Maximum atomic spin moment and gap between filled and empty levels of point defects in crystals that contain oxygen

The values in this table are maximum atomic spin moment and gap between filled and empty levels for 13 point defects in crystals that contain oxygen, calculated in VASP at the rVV10 level. Before these calculations, the structures had been relaxed with a different method, r2SCAN.

```
crystal     crystal structure                                      defect  max. spin moment of an atom (μB)  gap between filled and empty levels (eV)
Zr3HfO8                  Amm2                   Y-doped, cell of 24 atoms                              0.09                                       0.0
GaBO3                    R-3c                  Ge-doped, cell of 40 atoms                              0.35                                       0.1
SrTiO3                 I4/mcm                  Ba-doped, cell of 40 atoms                              0.24                                       0.1
Sr3P2O8                  R-3m                                     12.5% F                              0.28                                       0.9
ZrO2                   Pca2_1                                    12.5% Ca                              0.00                                       0.0
SiO2                 P4_12_12                  Pt-doped, cell of 24 atoms                              0.92                                       0.2
LaYH6O6                   P-6   H vacancy (site 2 of 2), cell of 27 atoms                              0.61                                       0.3
Hf3Ti3N4O6               Amm2                                    16.7% Cl                              0.79                                       0.4
YAlO3                     R32            Y interstitial, cell of 41 atoms                              0.35                                       0.2
Ba3Nb2O8                 R-3m                  Hf-doped, cell of 26 atoms                              0.19                                       0.0
MgSiO3                    R-3                  Ga-doped, cell of 40 atoms                              0.09                                       0.0
Ga3InCu4O8               P2/m  Cu vacancy (site 1 of 2), cell of 31 atoms                              0.14                                       0.0
GeO2                     Pbcn                                    12.5% Ag                              0.35                                       0.0
```

Of all the entries, Pt-doped SiO2 comes out with the largest maximum atomic spin moment (0.92 μB) and ZrO2 with 12.5% Ca with the smallest (0.00 μB). The maximum atomic spin moment and the gap between filled and empty levels broadly move together here. A larger maximum atomic spin moment usually means a larger gap between filled and empty levels, though not in every case. Pt-doped SiO2 goes against this. Its maximum atomic spin moment is larger than that of Sr3P2O8 with 12.5% F (0.92 μB against 0.28 μB), yet its gap between filled and empty levels is smaller (0.2 eV against 0.9 eV).